Density and formation energy of crystals that contain antimony

Below are density and formation energy for 15 crystals that contain antimony. These are calculated values, obtained with SevenNet-0 in SevenNet.

| crystal | density (g/cm³) | formation energy (eV/atom) |
|---|---|---|
| LaScSb2O6 (R3m) | 4.689 | -2.388 |
| Na2NbSbO6 (Fm-3m) | 4.671 | -2.001 |
| CsRbSb2O6 (Fm-3m) | 6.526 | -1.345 |
| PtSb (NiAs type) | 12.340 | -0.466 |
| Pd2BiSb (P-6m2) | 10.113 | -0.383 |
| K5CuSb2 (R-3m) | 2.917 | -0.360 |
| Ga3InSbAs3 (Amm2) | 5.207 | -0.258 |
| Ni3Sn3Sb (Cm) | 8.461 | -0.254 |
| Al4Sb3As (P-43m) | 4.012 | -0.250 |
| Ga3SbP4 (R3m) | 4.183 | -0.247 |
| Ga2In2SbAs3 (Pm) | 5.290 | -0.230 |
| Al2Ga2Sb3As (Cm) | 4.648 | -0.223 |
| In2SbAs (R3m) | 5.358 | -0.159 |
| In4Sb3As (R3m) | 5.370 | -0.134 |
| AuSbTe2 (P3m1) | 6.526 | -0.080 |

We find no clear trend of the density with the formation energy in this set. The formation energy is -0.254 eV/atom for Ni3Sn3Sb and -0.250 eV/atom for Al4Sb3As, almost equal. The density, however, is 8.461 g/cm³ and 4.012 g/cm³. The mean formation energy is -1.911 eV/atom for crystals that contain oxygen, of which there are 3. For the rest it is -0.254 eV/atom.

The calculations say nothing about whether each crystal can be made. Some of them exist only on paper.